Mean nearest-neighbour distance, minimum direct gap and formation energy calculated for crystals of space group P4/mbm

For 7 crystals of space group P4/mbm we have calculated the mean nearest-neighbour distance, minimum direct gap and formation energy with PBE, using VASP, and the results are collected in the following table. Unlike the other columns, the mean atomic mass is not calculated but follows from the formula alone.

```
crystal	mean nearest-neighbour distance (Å)	minimum direct gap (eV)	formation energy (eV/atom)	mean atomic mass (u)
CsPbI3	3.3863	1.59	-1.15	144
KSrI3	3.3672	3.46	-1.70	101
KSrBr3	3.1293	3.97	-2.04	73
Rb2HCl	3.0631	3.44	-0.99	52
KSrCl3	2.9682	4.73	-2.27	47
Rb3TiF7	2.2654	3.12	-3.15	40
LiNbO3	2.0622	2.12	-2.51	30
```

The mean nearest-neighbour distance spans a range from 2.0622 Å for LiNbO3 up to 3.3863 Å for CsPbI3. In this table the mean nearest-neighbour distance and the mean atomic mass put the crystals in precisely the same order. Consider the series KSrCl3 2.9682 Å, KSrBr3 3.1293 Å, KSrI3 3.3672 Å. One element is replaced by the next one down its group, and each time the mean nearest-neighbour distance increases.